# Calculated maximum shift of a host atom, defect formation energy, maximum atomic spin moment and gap between filled and empty levels of point defects in crystals that contain tin

Below are maximum shift of a host atom, defect formation energy, maximum atomic spin moment and gap between filled and empty levels for 7 point defects in crystals that contain tin, as obtained from calculations with PBE in VASP.

```
crystal,crystal structure,defect,max. shift of a host atom (Å),defect formation energy (eV),max. spin moment of an atom (μB),gap between filled and empty levels (eV)
SnO2,I-42d,"Sn vacancy, cell of 23 atoms",0.714,6.5,0.8,0.989
Si4GeSnN8,Pm,"N vacancy (site 1 of 8), cell of 27 atoms",0.605,1.9,0.2,0.016
Sn3N4,Fd-3m,"Sn vacancy (4-fold site), cell of 27 atoms",0.148,7.4,0.5,0.000
GeSn3O8,Pmm2,"Sn vacancy (site 6 of 6), cell of 23 atoms",0.444,11.2,0.6,0.000
Ge2SnN4,Pm,"Ge vacancy (site 4 of 4), cell of 27 atoms",0.469,7.9,0.6,0.000
MnSnO3,R-3,"Sn vacancy, cell of 39 atoms",0.400,1.5,4.4,0.000
Zn2SnO4,spinel,"Sn vacancy, cell of 27 atoms",0.247,8.3,0.6,0.000
```

The largest maximum shift of a host atom in the table belongs to the Sn vacancy in SnO2 (0.714 Å), the smallest to the Sn vacancy in Sn3N4 (0.148 Å). The data show a tendency for maximum shift of a host atom to increase with gap between filled and empty levels: entries with a larger gap between filled and empty levels mostly have a larger maximum shift of a host atom.

The defects are neutral, and their energies refer to atoms exchanged with the pure elements.